# Crystals that contain hafnium: formation energy, band gap and effective hole mass

This table gives formation energy, band gap and effective hole mass for 9 crystals that contain hafnium. They were computed in SIESTA at the LDA level.

| crystal | structure | formation energy (eV/atom) | band gap (eV) | hole mass (mₑ) |
|---|---|---|---|---|
| HfPtGe | half-Heusler | −1.004 | 1.22 | 0.352 |
| HfSiO4 | Cmmm | −3.400 | 1.67 | 1.608 |
| HfSiC2 | P6_3mc | −0.074 | 0.96 | 0.330 |
| Hf3Ge3N8 | C2 | −1.182 | 1.54 | 0.863 |
| HfPtS4 | P2/m | −1.122 | 0.48 | 0.494 |
| ZrHfTiGeO8 | I-4 | −3.368 | 3.14 | 1.868 |
| HfSiC2 | Cm | −0.170 | 0.60 | 0.745 |
| HfTi2Pb3O9 | Cmmm | −2.788 | 2.02 | 0.433 |
| Hf2SiGeO8 | C2/m | −3.149 | 1.42 | 1.646 |

At 1.868 mₑ, the effective hole mass of ZrHfTiGeO8 is the largest in the table. The smallest is that of HfSiC2 (P6_3mc), at 0.330 mₑ. The effective hole mass and the formation energy tend to move in opposite directions: a larger effective hole mass usually goes with a lower formation energy.

HfSiC2 (Cm) and HfTi2Pb3O9 go against this tendency. The effective hole mass of HfSiC2 (Cm) is larger (0.745 mₑ against 0.433 mₑ), yet its formation energy is higher: −0.170 eV/atom against −2.788 eV/atom. Splitting the table gives a mean effective hole mass of 1.389 mₑ for the 4 crystals that contain oxygen and 0.557 mₑ for all others.